**Calculated values of net spin moment per atom and volume per atom for crystals of four elements**

The table lists 12 crystals of four elements together with their net spin moment per atom and volume per atom, calculated with r2SCAN in VASP.

```json
[
  {"crystal": "TiAl8CoNi4", "structure": "P2/m", "net moment per atom (μB)": 0.134, "volume per atom (Å³)": 13.59},
  {"crystal": "Hf2NbMoO8", "structure": "C222", "net moment per atom (μB)": 0.250, "volume per atom (Å³)": 13.56},
  {"crystal": "Al4CoPtRh2", "structure": "P4/mmm", "net moment per atom (μB)": 0.108, "volume per atom (Å³)": 13.11},
  {"crystal": "La2ScRuO6", "structure": "I4/m", "net moment per atom (μB)": 0.100, "volume per atom (Å³)": 12.78},
  {"crystal": "Sr2MnMoO6", "structure": "Fm-3m", "net moment per atom (μB)": 0.420, "volume per atom (Å³)": 12.57},
  {"crystal": "In3WMo2O12", "structure": "C2/m", "net moment per atom (μB)": 0.056, "volume per atom (Å³)": 12.11},
  {"crystal": "Sr2GaOsO6", "structure": "Fm-3m", "net moment per atom (μB)": 0.300, "volume per atom (Å³)": 12.10},
  {"crystal": "SrTiRu2O6", "structure": "P4/mmm", "net moment per atom (μB)": 0.397, "volume per atom (Å³)": 11.63},
  {"crystal": "LaTi2AlO6", "structure": "Pmn2_1", "net moment per atom (μB)": 0.200, "volume per atom (Å³)": 11.33},
  {"crystal": "AlFe2Co4Si", "structure": "P4/nmm", "net moment per atom (μB)": 1.375, "volume per atom (Å³)": 11.14},
  {"crystal": "MnFeCo2Ni4", "structure": "Pmm2", "net moment per atom (μB)": 1.582, "volume per atom (Å³)": 11.08},
  {"crystal": "Fe3CoNi4B4", "structure": "Amm2", "net moment per atom (μB)": 0.772, "volume per atom (Å³)": 8.82}
]
```

- With respect to the net spin moment per atom, the extremes are MnFeCo2Ni4 at 1.582 μB and In3WMo2O12 at 0.056 μB.
- A larger net spin moment per atom goes, as a rule, with a smaller volume per atom.
- An exception is Hf2NbMoO8 compared with In3WMo2O12. Although Hf2NbMoO8 has the larger net spin moment per atom, 0.250 μB against 0.056 μB, its volume per atom of 13.56 Å³ is larger than the 12.11 Å³ of In3WMo2O12.